The distance to the site's neighbours and change in volume per atom of indium-doped crystals that contain silicon from calculation

Listed in the table are the distance to the site's neighbours and change in volume per atom of 9 indium-doped crystals that contain silicon, computed with PET-OMat-S+D3(BJ) using the UPET code.

| crystal | crystal structure | defect | mean distance to neighbours (Å) | change in volume (%) |
|---|---|---|---|---|
| Si4SnC5 | I-4m2 | In-doped, cell of 50 atoms | 2.1645 | 0.15 |
| SiGeSn2O8 | Pmmm | In-doped, cell of 48 atoms | 2.1223 | 0.67 |
| Si2GeSnO8 | Pmmm | In-doped, cell of 48 atoms | 2.0518 | 0.71 |
| SiGe7 | P3m1 | In-doped, cell of 72 atoms | 2.5571 | 0.74 |
| SnSiO4 | Cmmm | In-doped, cell of 24 atoms | 2.1122 | 1.56 |
| Si3GeC4 | P-43m | In-doped, cell of 32 atoms | 2.1378 | 2.31 |
| MgCu2SiS4 | Pmn2_1 | In-doped, cell of 32 atoms | 2.4380 | 2.80 |
| CoSi | P2_13 | In-doped, cell of 32 atoms | 2.6187 | 2.91 |
| Si3N4 | I-43d | In-doped, cell of 28 atoms | 2.0715 | 4.93 |

The distance to the site's neighbours is largest for In-doped CoSi (2.6187 Å) and smallest for In-doped Si2GeSnO8 (2.0518 Å). There is no obvious tendency connecting change in volume per atom and distance to the site's neighbours in this table, so one cannot be used to guess the other.